**Overview of minimum optical phonon frequency and maximum zone-centre phonon frequency without LO shift in crystals that contain oxygen**

The values below are minimum optical phonon frequency and maximum zone-centre phonon frequency without LO shift of 14 crystals that contain oxygen, computed with PBEsol as implemented in GPAW.

| crystal | structure | min. optical phonon at Γ (cm⁻¹) | max. phonon at Γ, no LO shift (cm⁻¹) |
|---|---|---|---|
| YTaSi2O8 | I-4m2 | 111 | 1050.89 |
| HfGeO4 | F-43m | -30 | 1033.17 |
| LuNbO4 | I4_1/amd | 74 | 890.08 |
| K2NbSbO6 | Fm-3m | 143 | 842.96 |
| HfTiPb2O6 | Fm-3m | -142 | 835.85 |
| HfGe2SnO8 | Cmm2 | 88 | 810.30 |
| SrMgTi2O6 | P4mm | 125 | 799.87 |
| AlInO3 | C2/m | 77 | 780.11 |
| K2IBrO6 | Cm | 55 | 772.33 |
| LaLuAl2O6 | R32 | -118 | 755.58 |
| LaLuAl2O6 | Imm2 | -67 | 747.35 |
| PtGeO3 | Cc | 92 | 679.74 |
| SrBiAsO6 | P312 | 108 | 644.37 |
| CdO | P4_2/mnm | 30 | 479.04 |

Across the table, knowing the maximum zone-centre phonon frequency without LO shift of a crystal says little about its minimum optical phonon frequency.

Entries with a negative sign represent imaginary phonon frequencies. Their presence means the structure, in this form, is not dynamically stable.